## Calculated density and volume per atom of crystals of space group P-6m2 that contain antimony

VASP was used with PBE to calculate the density and volume per atom of 20 crystals of space group P-6m2 that contain antimony. The table gives the results. The mean atomic mass was worked out from the formula. The calculations did not produce it.

```
crystal	mean atomic mass (u)	density (g/cm³)	volume per atom (Å³)
Ag3Sb2	113.43	6.681	28.19
GaSb5	113.09	7.151	26.26
In3Sb2As	110.48	7.012	26.16
GaSb3	108.75	5.848	30.88
LiSb7	107.41	6.648	26.83
La2SbAs3	104.06	6.608	26.15
ErSc2Sb3	103.74	5.158	33.40
AlIn2Sb3	103.65	6.512	26.43
Ga2BSb3	85.92	6.296	22.66
InSbO	84.19	6.037	23.16
Sb2As2C	81.08	5.330	25.26
ScSbSe3	80.73	5.326	25.17
Zr2SbH	76.30	7.142	17.74
VSbS	68.25	6.392	17.73
ScSbS3	52.58	3.754	23.26
Sc3B2Sb	46.37	3.658	21.05
ScBSbP3	45.07	4.119	18.17
Al3B2Sb	37.39	3.749	16.56
Al4B3Sb	32.76	3.853	14.12
Li7Sb	21.29	1.885	18.76
```

Where the mean atomic mass is higher, the volume per atom is mostly larger too. GaSb5 is an exception. Its mean atomic mass is higher than that of ErSc2Sb3, 113.09 u against 103.74 u. Yet its volume per atom is smaller, 26.26 Å³ against 33.40 Å³. ErSc2Sb3 has the largest volume per atom in the table, at 33.40 Å³. Al4B3Sb has the smallest, at 14.12 Å³. Of the crystals listed, 5 contain boron. Their volume per atom averages 18.51 Å³, against 25.03 Å³ for the others.